Crystals of space group P-42m that contain sulfur: elastic constant C11, lattice parameter a and elastic constant C44

For 6 crystals of space group P-42m that contain sulfur, the table gives the elastic constant C11, lattice parameter a and elastic constant C44. These are calculated values, obtained with PBE in the unnamed plane-wave code.

```
crystal   C11 (GPa)  a (Å)  C44 (GPa)
Sc2HgS4        37.9   5.76       13.1
In2HgS4        46.2   5.65       21.5
Li6WGeS8       27.0   6.07        1.6
Li6WSiS8       28.2   6.06        1.7
Li6WSnS8       26.0   6.11        1.6
Ga2HgS4        65.0   5.28       25.1
```

Here the lattice parameter a and the elastic constant C11 put the crystals in opposite orders, from the first crystal to the last. These calculations say nothing about whether each crystal can be made. Several are known only on paper.